## Crystals of space group Amm2 that contain nickel: calculated density, mean nearest-neighbour distance and shear modulus

The table lists the density, mean nearest-neighbour distance and shear modulus of 16 crystals of space group Amm2 that contain nickel, as calculated with PET-OMat-S in UPET. The mean atomic mass is given by the formula of each crystal and does not come from the calculations.

\begin{tabular}{lrrrr}
\hline
crystal & mean atomic mass (u) & density (g/cm³) & mean nearest-neighbour distance (Å) & shear modulus (GPa) \\
\hline
FeCo2NiB4 & 34.46 & 7.274 & 1.96 & 135.81 \\
Fe3Ni5 & 57.62 & 9.084 & 2.44 & 103.18 \\
TiNbAl3NiRu4 & 68.47 & 8.051 & 2.58 & 94.16 \\
Co2Ni2Pd3Pt & 93.70 & 11.740 & 2.62 & 80.17 \\
Mn2CrNi3P3 & 47.87 & 6.930 & 2.26 & 78.74 \\
Hf2Ni8AsP3 & 71.03 & 9.489 & 2.31 & 76.64 \\
Hf3CoNi2P3 & 89.41 & 10.645 & 2.42 & 72.63 \\
Al5CoNi2PtRu & 60.74 & 7.861 & 2.51 & 71.05 \\
Zr4Ta2NiGe2 & 103.42 & 9.239 & 2.70 & 68.01 \\
Al5CoNiPt2Ru & 74.38 & 9.255 & 2.54 & 65.42 \\
MnFe2Ni2Pd3 & 75.41 & 9.350 & 2.57 & 61.34 \\
FeNi3Si2 & 48.02 & 7.281 & 2.35 & 60.15 \\
Ni2BC & 35.05 & 7.160 & 1.81 & 59.32 \\
FeNiCu5Pt & 78.42 & 10.581 & 2.55 & 55.79 \\
Al4CoNiPt2 & 76.96 & 9.520 & 2.53 & 37.03 \\
SrTiZnNi2 & 63.65 & 5.609 & 2.50 & 20.24 \\
\hline
\end{tabular}

Of all crystals listed, FeCo2NiB4 has the highest shear modulus (135.81 GPa), while SrTiZnNi2 has the lowest (20.24 GPa). In this set of crystals, the shear modulus does not follow the mean atomic mass in any recognizable way. For FeCo2NiB4 and Ni2BC, the mean atomic mass is nearly equal (34.46 u and 35.05 u), while the shear modulus differs markedly (135.81 GPa and 59.32 GPa).